Each row gives the calculated c-axis product of resistivity and mean free path, formation energy, bulk modulus and longitudinal speed of sound for one of 13 crystals of two elements. The calculations used PBEsol, run in the unnamed code.

| crystal | structure | c-axis product of resistivity and mean free path (×10⁻¹⁶ Ω m²) | formation energy (eV/atom) | bulk modulus (GPa) | longitudinal speed of sound (km/s) |
|---|---|---|---|---|---|
| WP | WC type | 8.026 | -0.4991 | 259.32 | 6.1 |
| TiW4 | R-3m | 14.213 | -0.1068 | 276.73 | 5.1 |
| TaN | wurtzite | 35.367 | -0.8839 | 264.61 | 5.3 |
| InAu2 | I4/mcm | 10.338 | -0.1275 | 105.86 | 3.3 |
| NbCu | NiAs type | 24.782 | 0.5833 | 167.20 | 5.1 |
| NiW | P4/mmm | 10.786 | 0.0459 | 284.91 | 5.3 |
| Ag3Pt | I4/mmm | 10.564 | 0.0205 | 153.19 | 4.0 |
| NbMo | P4/mmm | 8.958 | -0.0723 | 229.92 | 6.0 |
| Nb3Cu2 | I4/mmm | 13.950 | 0.0329 | 177.43 | 5.4 |
| V2Pd | P4/nmm | 21.017 | -0.1928 | 200.79 | 5.6 |
| In3Rh2 | P-3m1 | 12.171 | -0.3656 | 131.97 | 4.5 |
| Ti3Pd2 | I4/mmm | 17.411 | -0.4142 | 147.09 | 5.3 |
| Ir3Si2 | P-3m1 | 15.447 | -0.6470 | 267.43 | 5.3 |

The largest c-axis product of resistivity and mean free path in the table belongs to TaN (35.367 ×10⁻¹⁶ Ω m²), the smallest to WP (8.026 ×10⁻¹⁶ Ω m²). The formation energy and the c-axis product of resistivity and mean free path show no evident connection here.